The table below lists the density and volume per atom of 11 crystals that contain arsenic, calculated with PBEsol+D3 in GPAW 26.7.0. The mean atomic mass is determined by the formula and does not depend on the calculations. Some of the crystals considered here are hypothetical, and calculations of this sort do not reveal which of them could be made.

```json
[
  {"crystal": "In2BiAs", "structure": "P-4m2", "density (g/cm³)": 6.7, "mean atomic mass (u)": 128, "volume per atom (Å³)": 31.9},
  {"crystal": "Al2Ga2AsN3", "structure": "P3m1", "density (g/cm³)": 4.9, "mean atomic mass (u)": 39, "volume per atom (Å³)": 13.2},
  {"crystal": "ZnSiAs2", "structure": "I-42d", "density (g/cm³)": 4.8, "mean atomic mass (u)": 61, "volume per atom (Å³)": 20.9},
  {"crystal": "Ga2AsP", "structure": "P3m1", "density (g/cm³)": 4.8, "mean atomic mass (u)": 61, "volume per atom (Å³)": 21.4},
  {"crystal": "AlB3As4", "structure": "Amm2", "density (g/cm³)": 4.7, "mean atomic mass (u)": 45, "volume per atom (Å³)": 15.7},
  {"crystal": "Al2Ga4As5P", "structure": "P1", "density (g/cm³)": 4.6, "mean atomic mass (u)": 62, "volume per atom (Å³)": 22.2},
  {"crystal": "GaAlAs2", "structure": "P-4m2", "density (g/cm³)": 4.5, "mean atomic mass (u)": 62, "volume per atom (Å³)": 22.6},
  {"crystal": "Li2Mg2BiAs", "structure": "P-4m2", "density (g/cm³)": 4.4, "mean atomic mass (u)": 58, "volume per atom (Å³)": 21.8},
  {"crystal": "Al2GaAs3", "structure": "P3m1", "density (g/cm³)": 4.3, "mean atomic mass (u)": 58, "volume per atom (Å³)": 22.6},
  {"crystal": "Al3Ga3As2P4", "structure": "Cm", "density (g/cm³)": 3.7, "mean atomic mass (u)": 47, "volume per atom (Å³)": 21.0},
  {"crystal": "Na3AsS4", "structure": "I-43m", "density (g/cm³)": 2.7, "mean atomic mass (u)": 34, "volume per atom (Å³)": 20.8}
]
```

As the volume per atom becomes larger, the mean atomic mass mostly becomes higher too, with some exceptions. Compare Li2Mg2BiAs with ZnSiAs2: Li2Mg2BiAs has the larger volume per atom (21.8 Å³ against 20.9 Å³) but the lower mean atomic mass (58 u against 61 u). The largest volume per atom here is that of In2BiAs, 31.9 Å³, and the smallest is found for Al2Ga2AsN3, 13.2 Å³.